**Results for crystals that contain iron: density and mean nearest-neighbour distance**

We calculated the density and mean nearest-neighbour distance of 15 crystals that contain iron with MEAM, using LAMMPS, and collected the results in this table. Unlike the other columns, the mean atomic mass is simply worked out from each formula.

| crystal | density (g/cm³) | mean atomic mass (u) | mean nearest-neighbour distance (Å) |
|---|---|---|---|
| Fe3Pd (Cu3Au type) | 8.921 | 68 | 2.622 |
| Fe3Pt (Cu3Au type) | 11.938 | 91 | 2.613 |
| NbFe2 (P6_3/mmc) | 8.302 | 68 | 2.552 |
| Fe2CoNi2 (R-3m) | 8.432 | 58 | 2.500 |
| FeCo4Ni3 (P-4m2) | 8.695 | 58 | 2.496 |
| FeCo8Ni3 (P-31m) | 8.763 | 59 | 2.496 |
| Fe3Co4Ni (Amm2) | 8.438 | 58 | 2.495 |
| Fe2Ni (cubic Laves) | 7.702 | 57 | 2.486 |
| Fe3Ni2 (Immm) | 8.163 | 57 | 2.484 |
| Mn2FeCo (F-43m) | 7.947 | 56 | 2.480 |
| Fe9Co7 (Pm-3m) | 8.143 | 57 | 2.472 |
| MnFe2Ni (P4mm) | 7.947 | 56 | 2.469 |
| FeCo2Ni (Pmm2) | 8.575 | 58 | 2.468 |
| FeCo (Cmmm) | 8.348 | 57 | 2.443 |
| MnFeCo2 (Cmm2) | 8.286 | 57 | 2.436 |

There is a general tendency here: the mean atomic mass is mostly higher where the mean nearest-neighbour distance is larger. Compare Fe2Ni with FeCo2Ni. Although the mean nearest-neighbour distance of Fe2Ni is larger (2.486 Å against 2.468 Å), its mean atomic mass is lower, at 57 u against 58 u. The mean nearest-neighbour distance ranges from 2.436 Å for MnFeCo2 up to 2.622 Å for Fe3Pd.